Density of states near the Fermi level and volume per atom across crystals that contain nitrogen

Here are 10 crystals that contain nitrogen. We calculated their density of states near the Fermi level and volume per atom with LAK, using VASP.

```
crystal,DOS within 0.2 eV of the Fermi level (states/eV per atom),volume per atom (Å³)
TiVCN (P4/mmm),0.54,9.515
HfTi4N5 (I4/m),0.45,10.245
W4MoN5 (P-6m2),0.53,10.364
TaWMoN3 (R3),0.50,10.610
TaN (rock salt),0.41,10.930
Ta2NbN3 (P-6),0.09,11.730
Hf5C2N3 (R-3m),0.21,12.129
Zr5CN4 (C2/m),0.29,12.594
TaNbN2 (P3m1),0.21,13.402
AlIn4As2N3 (R3m),0.08,19.713
```

For the volume per atom, the two ends are AlIn4As2N3 at 19.713 Å³ and TiVCN at 9.515 Å³. Put the density of states near the Fermi level next to the volume per atom. Mostly, when one goes up, the other goes down. But look at Zr5CN4 and Ta2NbN3. Zr5CN4 has the higher density of states near the Fermi level, 0.29 states/eV per atom against 0.09 states/eV per atom. Yet its volume per atom is larger: 12.594 Å³ against 11.730 Å³.